The maximum zone-centre phonon frequency without LO shift and minimum direct gap of 9 crystals of space group P3m1 were computed at the PBEsol level with VASP. The table below gives the results.

| crystal | max. phonon at Γ, no LO shift (cm⁻¹) | minimum direct gap (eV) |
|---|---|---|
| LiCuHBr | 938 | 1.56 |
| Si4PbC5 | 910 | 1.06 |
| Mg4SiSnO8 | 892 | 2.93 |
| Hf2Si3C5 | 877 | 1.24 |
| BeSnSeS | 578 | 1.06 |
| GaAl3As4 | 373 | 1.05 |
| Mg2Cd2TeSe3 | 308 | 0.89 |
| HgPb2Te2S | 222 | 0.55 |
| Cd2PbSe3 | 192 | 0.98 |

A higher maximum zone-centre phonon frequency without LO shift tended to go with a larger minimum direct gap. Against this, Si4PbC5 had a higher maximum zone-centre phonon frequency without LO shift than Hf2Si3C5 (910 cm⁻¹ and 877 cm⁻¹), while its minimum direct gap was smaller (1.06 eV and 1.24 eV). Mg4SiSnO8 and Hf2Si3C5 had nearly the same maximum zone-centre phonon frequency without LO shift (892 cm⁻¹ and 877 cm⁻¹) but clearly different minimum direct gaps (2.93 eV and 1.24 eV). Averaged over the 3 crystals that contain silicon, the minimum direct gap was 1.74 eV, against 1.02 eV for the rest. Across the table, the minimum direct gap ranged from 0.55 eV for HgPb2Te2S to 2.93 eV for Mg4SiSnO8. Whether every crystal listed here can be synthesised was not established by the calculations. Some are known only as hypothetical structures.